Computed band gaps across crystals that contain calcium

For 8 crystals that contain calcium I computed the band gaps with revPBE in PySCF 2.15.1, and the results are collected in the table below. The crystal structures were relaxed beforehand with PBE. The mean atomic mass is included for reference and follows from the formula, not from any calculation.

| crystal | mean atomic mass (u) | band gap (eV) |
|---|---|---|
| Ca4SeCI2 (C2/m) | 63.14 | 1.04 |
| CaMnSi (P4/nmm) | 41.03 | 0.00 |
| CaSeO3 (Pnma) | 33.41 | 4.15 |
| CaTiO3 (cubic perovskite) | 27.19 | 1.86 |
| Ca4TeCI2 (C2/m) | 69.22 | 1.03 |
| Ca2ZrTiO6 (P4/mmm) | 31.52 | 1.64 |
| CaSO3 (Pnma) | 24.03 | 4.40 |
| Ca2SeSO6 (Pmn2_1) | 28.72 | 4.17 |

There is a general tendency for the band gap to be smaller where the mean atomic mass is higher, with some exceptions. The trend breaks for Ca4SeCI2 relative to CaMnSi, where a higher mean atomic mass (63.14 u rather than 41.03 u) comes with a band gap that is larger, namely 1.04 eV rather than 0.00 eV.